Crystals of three elements, calculated elastic constant C33, Young's modulus and bulk modulus

This section collects elastic constant C33, Young's modulus and bulk modulus for 16 crystals of three elements. All values are my own HSE06 results from the unnamed code.

\begin{tabular}{lrrrr}
\hline
crystal & structure & C33 (GPa) & Young's modulus (GPa) & bulk modulus (GPa) \\
\hline
NbAl10W & P312 & 273 & 233 & 126.08 \\
Ca2Ti2O5 & P4/mmm & 189 & 186 & 157.05 \\
CoPtBr6 & R-3 & 69 & 46 & 32.02 \\
V6CN2 & P-31m & 514 & 391 & 301.65 \\
ZrTiCu & P4/nmm & 219 & 128 & 116.60 \\
MgZrN2 & P3m1 & 361 & 198 & 180.70 \\
LaAgO2 & R-3m & 192 & 73 & 97.70 \\
InIrO4 & I4\_1md & 406 & 195 & 217.90 \\
NbAl5Ni4 & P4/mmm & 217 & 209 & 168.68 \\
NbWMo2 & P4/mmm & 503 & 319 & 273.08 \\
BaMgGa3 & I-4m2 & 81 & 84 & 45.01 \\
TaNbGe & I4/mmm & 393 & 168 & 190.01 \\
TiAl5Cu & P4/mmm & 173 & 121 & 101.31 \\
CoPtCl6 & R-3 & 80 & 55 & 36.80 \\
HfTaGe & I4/mmm & 329 & 206 & 168.95 \\
Pt2WMo & P4/mmm & 521 & 422 & 317.03 \\
\hline
\end{tabular}

As a rule, a higher bulk modulus goes with a higher elastic constant C33 in this table, with some exceptions. The tendency does not hold for Ca2Ti2O5 and ZrTiCu. Although Ca2Ti2O5 has the higher bulk modulus, 157.05 GPa compared with 116.60 GPa, its elastic constant C33 of 189 GPa is lower than the 219 GPa of ZrTiCu. There is a further exception in my results. For NbAl5Ni4 I obtain a bulk modulus of 168.68 GPa and an elastic constant C33 of 217 GPa, whereas for NbAl10W the values are 126.08 GPa and 273 GPa. So NbAl5Ni4 has the higher bulk modulus, yet its elastic constant C33 is lower than that of NbAl10W. The bulk modulus ranges from 32.02 GPa for CoPtBr6 to 317.03 GPa for Pt2WMo.